Take 15 crystals that contain strontium. Their volume per atom and density were worked out with PBE in the unnamed plane-wave code, and that is what the table shows. We didn't calculate the mean atomic mass. You can read it off the chemical formula.

```
crystal             mean atomic mass (u)  volume per atom (Å³)  density (g/cm³)
SrTi2O4 (spinel)                    35.3                  13.2              4.4
SrTiO3 (I4/mcm)                     36.7                  12.2              5.0
SrO (zinc blende)                   51.8                  22.1              3.9
SrO (rock salt)                     51.8                  17.5              4.9
SrCl2 (I4/mmm)                      52.8                  29.1              3.0
NaSr (R-3m)                         55.3                  48.6              1.9
NaSr (Fd-3m)                        55.3                  48.0              1.9
SrSc3Zn (Cmmm)                      57.6                  31.8              3.0
SrSn2O3 (I4/mmm)                    62.2                  18.2              5.7
Sr2FeCl (R-3m)                      66.6                  28.6              3.9
SrTi (rock salt)                    67.7                  33.8              3.3
Sr3Be (I4/mmm)                      68.0                  39.3              2.9
Sr2P (rutile)                       68.7                  39.1              2.9
Sr3Ni (Cu3Au type)                  80.4                  36.6              3.6
Sr2I (Pnnm)                        100.7                  48.5              3.4
```

Looking across the table, a larger volume per atom tends to come with a lower density. An exception is Sr3Ni: its volume per atom is larger than that of SrCl2 (36.6 Å³ against 29.1 Å³), yet its density is higher (3.6 g/cm³ against 3.0 g/cm³).

You might expect the larger volume per atom to make Sr3Ni the less dense of the two, but its atoms weigh more on average, 80.4 u compared with 52.8 u for SrCl2, and that is why it comes out denser. Another exception shows up when you put Sr2I next to Sr2P. The volume per atom of Sr2I is larger, 48.5 Å³ to 39.1 Å³, while its density is higher, 3.4 g/cm³ to 2.9 g/cm³. The mean atomic mass explains it: 100.7 u for Sr2I against 68.7 u for Sr2P. That outweighs the larger volume per atom of Sr2I, so Sr2I ends up denser. Averaged over the 5 crystals that contain oxygen, the volume per atom is 16.6 Å³. For the remaining ones it is 38.3 Å³. If you run down the column, NaSr (R-3m) has the largest volume per atom at 48.6 Å³, and SrTiO3 has the smallest at 12.2 Å³.